## Calculated substitution energy and density of states near the Fermi level of arsenic-doped crystals that contain tellurium

The following table holds the substitution energy and density of states near the Fermi level of 11 arsenic-doped crystals that contain tellurium. All values come from calculations with PBE+D3(BJ) in GPAW.

```
crystal,crystal structure,defect,substitution energy (eV),DOS within 0.4 eV of the Fermi level (states/eV per atom)
Hf2Te2SeS,P3m1,"As-doped, cell of 24 atoms",2.0,0.2
Pt3Te2Se4,P3m1,"As-doped, cell of 36 atoms",0.1,0.3
Pt2TeS3,P3m1,"As-doped, cell of 24 atoms",0.3,0.3
PtTe2,CdI2 type,"As-doped, cell of 27 atoms",0.3,0.4
Zr2Te2SeS,P3m1,"As-doped, cell of 24 atoms",1.0,0.4
SnTeS,P3m1,"As-doped, cell of 24 atoms",1.1,0.4
ZrTeSe,P-6m2,"As-doped, cell of 24 atoms",1.4,0.5
TiWTe2S2,P-6m2,"As-doped, cell of 24 atoms",0.2,0.5
HfWTe2S2,P-6m2,"As-doped, cell of 24 atoms",0.8,0.5
Ta2TeSe3,P3m1,"As-doped, cell of 36 atoms",1.0,0.6
TiMoTe2S2,P-6m2,"As-doped, cell of 24 atoms",0.7,0.6
```

The largest value of the substitution energy belongs to As-doped Hf2Te2SeS (2.0 eV) and the smallest to As-doped Pt3Te2Se4 (0.1 eV). Comparing the density of states near the Fermi level with the substitution energy, we see no consistent pattern. The mean substitution energy is 0.2 eV among the 3 crystals that contain platinum and 1.0 eV among the others. We treat all defects as neutral and compute their energies for atoms exchanged with the pure elements.